# Formation energy and volume per atom, calculated for crystals that contain nickel

Calculated with PBE in VASP 6.6.1, the formation energy and volume per atom of 18 crystals that contain nickel are listed here. The mean atomic mass is not a calculated result but follows from the formula. PBE usually overestimates volumes slightly and therefore underestimates densities slightly.

| crystal | structure | mean atomic mass (u) | formation energy (eV/atom) | volume per atom (Å³) |
|---|---|---|---|---|
| Ti3Al2NiC | Fd-3m | 38 | -0.68 | 13.42 |
| Tm3Al2Ni6 | Im-3m | 83 | -0.60 | 15.65 |
| LuNiCuAs | I4_1/amd | 93 | -0.58 | 15.99 |
| Hf3Ni20B6 | Fm-3m | 61 | -0.45 | 10.40 |
| TaAlNi | Amm2 | 89 | -0.42 | 14.14 |
| TbNi5Sn | P6_3/mmc | 82 | -0.37 | 14.32 |
| TbTmGa3Ni14 | R3m | 72 | -0.36 | 12.89 |
| TiTaNbNi9 | P4mm | 71 | -0.27 | 12.26 |
| TbNiSn3 | Pm-3m | 115 | -0.23 | 22.60 |
| Zr9Tl14CoNi6 | Fm-3m | 136 | -0.07 | 21.01 |
| Ba6Mg14NiCu8 | Fm-3m | 60 | -0.02 | 23.78 |
| In4Ni3Cu5 | P6_3/mmc | 79 | -0.02 | 14.79 |
| Cd2CoNiSb8 | P-1 | 110 | 0.01 | 24.63 |
| NiCuAgSn | Pmm2 | 87 | 0.03 | 15.61 |
| In2Ni | I4/mmm | 96 | 0.03 | 19.63 |
| FeCo3Ni3Ru | P-4m2 | 64 | 0.05 | 11.42 |
| MnCoNiRu | Pmmm | 68 | 0.05 | 11.75 |
| InNiCuSn | Pmn2_1 | 89 | 0.06 | 17.82 |

Where the mean atomic mass is higher, the volume per atom is mostly larger too. An exception is TaAlNi. Its mean atomic mass, 89 u, is higher than that of Ba6Mg14NiCu8, 60 u, but its volume per atom, 14.14 Å³, is smaller than the 23.78 Å³ of Ba6Mg14NiCu8.